## Crystals of space group P3m1 compared by density, band gap and volume per atom

The table lists 8 crystals of space group P3m1 with their density, band gap and volume per atom. All values come from r2SCAN+D3(BJ)-ATM calculations run in the unnamed code.

```
crystal   density (g/cm³)  band gap (eV)  volume per atom (Å³)
Al2GaP3               3.0            1.9                20.258
Al2GaAs3              4.3            1.7                22.595
Al2GaSb3              4.7            0.9                28.908
Zn3CdO4               6.1            0.6                12.722
ZnCdO2                6.3            0.4                13.810
InCuO2                6.4            0.0                13.635
HfTiCN                9.3            0.0                11.299
TaMoTeS3              6.8            0.0                20.507
```

Put the density next to the band gap. Where the density is higher, the band gap is mostly smaller.